**Crystals of space group Immm: calculated longitudinal speed of sound and Young's modulus**

The longitudinal speed of sound and Young's modulus given below for 10 crystals of space group Immm were obtained from PBEsol calculations performed with Quantum ESPRESSO.

```
crystal    longitudinal speed of sound (km/s)  Young's modulus (GPa)
Li2AgCl3                                 4.17                  41.53
Na2LiF3                                  5.95                  81.23
Ca2MgSe3                                 5.06                  87.15
Li2PdO2                                  5.72                 120.70
Cu2Pt                                    4.56                 170.64
Ge3PbO8                                  6.45                 215.32
Sc2TaNbO8                                7.52                 246.31
Sc2InN3                                  7.89                 311.17
Si3GeO8                                 10.44                 452.27
TiNb2C3                                  9.19                 521.58
```

The longitudinal speed of sound and the Young's modulus are positively correlated in this set, in that a higher longitudinal speed of sound usually goes together with a higher Young's modulus. Na2LiF3 and Cu2Pt provide a counterexample. The longitudinal speed of sound of Na2LiF3 is higher (5.95 km/s against 4.56 km/s), but the Young's modulus of Na2LiF3 is lower (81.23 GPa against 170.64 GPa). Taking the 3 entries that contain lithium separately, we obtain a mean Young's modulus of 81.15 GPa, against 286.35 GPa for the rest of the table.